The table lists the gap between filled and empty levels and maximum atomic spin moment of 15 point defects in crystals that contain titanium, calculated with r2SCAN in the unnamed plane-wave code. A prior PBE relaxation fixes the structures used here.

| crystal | crystal structure | defect | gap between filled and empty levels (eV) | max. spin moment of an atom (μB) |
|---|---|---|---|---|
| HfTiO4 | Cm | Nb-doped, cell of 48 atoms | 0.00 | 0.16 |
| KLaTi2O6 | P4/mmm | La vacancy, cell of 39 atoms | 0.00 | 0.22 |
| Ti3GeO8 | P2/m | O vacancy (site 4 of 4), cell of 47 atoms | 0.15 | 0.25 |
| Mg2TiO4 | spinel | Ti vacancy, cell of 27 atoms | 0.15 | 0.00 |
| Ba2SrTi3O9 | P4mm | Ti vacancy (site 1 of 3), cell of 29 atoms | 0.00 | 0.50 |
| TiCoO3 | R-3 | Sn-doped, cell of 40 atoms | 1.07 | 2.55 |
| Li2TiCoO4 | C2/m | 25% Ni | 0.60 | 2.36 |
| ZrTiPb2O6 | P4mm | N-doped, cell of 40 atoms | 0.00 | 0.55 |
| NaTi2BiO6 | C2/m | F-doped, cell of 30 atoms | 0.68 | 0.12 |
| Zr2HfTiO8 | Pm | Zr vacancy (site 1 of 2), cell of 23 atoms | 0.00 | 0.93 |
| BaTiO3 | Cmm2 | Ti vacancy, +2.4% biaxial strain in the (110) plane, cell of 29 atoms | 0.02 | 0.53 |
| TiO2 | P3_121 | F-doped, cell of 27 atoms | 0.00 | 0.20 |
| ZrTi3O8 | C222 | Ti interstitial, cell of 37 atoms | 0.08 | 0.43 |
| TiSi2O6 | C2 | N-doped, cell of 36 atoms | 1.32 | 0.55 |
| La2Ti2O7 | Fd-3m | Ce-doped, cell of 44 atoms | 0.15 | 0.86 |

Across the table, the maximum atomic spin moment and the gap between filled and empty levels vary without a clear connection. The maximum atomic spin moment ranges from 0.00 μB for the Ti vacancy in Mg2TiO4 up to 2.55 μB for Sn-doped TiCoO3.